### Table of calculated density of states near the Fermi level and substitution energy: phosphorus-doped crystals

For 14 phosphorus-doped crystals, the density of states near the Fermi level and substitution energy were calculated with r2SCAN+D3(BJ) using VASP, and the results are given in the table.

```
crystal     crystal structure                     defect  DOS within 0.4 eV of the Fermi level (states/eV per atom)  substitution energy (eV)
SnO                    P4/nmm  P-doped, cell of 32 atoms                                                        0.1                       5.2
Pt2SnSe6                P-3m1  P-doped, cell of 36 atoms                                                        0.1                       0.5
In3Se4                   R-3m  P-doped, cell of 28 atoms                                                        0.1                       1.4
Pt3SnSe6S2               P3m1  P-doped, cell of 48 atoms                                                        0.1                       0.6
ZrPt2Se6                P-3m1  P-doped, cell of 36 atoms                                                        0.2                       0.8
TiPt3Se7S                  Pm  P-doped, cell of 24 atoms                                                        0.2                       0.6
NbSn2S6                 P-3m1  P-doped, cell of 36 atoms                                                        0.2                       1.5
W3MoTe4S4                  Pm  P-doped, cell of 24 atoms                                                        0.2                       1.2
TiMoTe2S2                P3m1  P-doped, cell of 24 atoms                                                        0.4                       1.4
TaWSeS3                  P3m1  P-doped, cell of 36 atoms                                                        0.4                       1.4
WMo2SnTe8                  Pm  P-doped, cell of 24 atoms                                                        0.4                       0.4
Nb2WMoS8                 Pmm2  P-doped, cell of 24 atoms                                                        0.4                       2.0
VSe2                CdI2 type  P-doped, cell of 27 atoms                                                        0.5                       1.2
TaSe2                P6_3/mmc  P-doped, cell of 36 atoms                                                        0.5                       0.8
```

When the crystals are compared by substitution energy, no consistent pattern in the density of states near the Fermi level emerges. The substitution energy is highest for P-doped SnO (5.2 eV) and lowest for P-doped WMo2SnTe8 (0.4 eV). Neutral defects are assumed throughout, and atoms added or removed are taken from or given to the pure elements.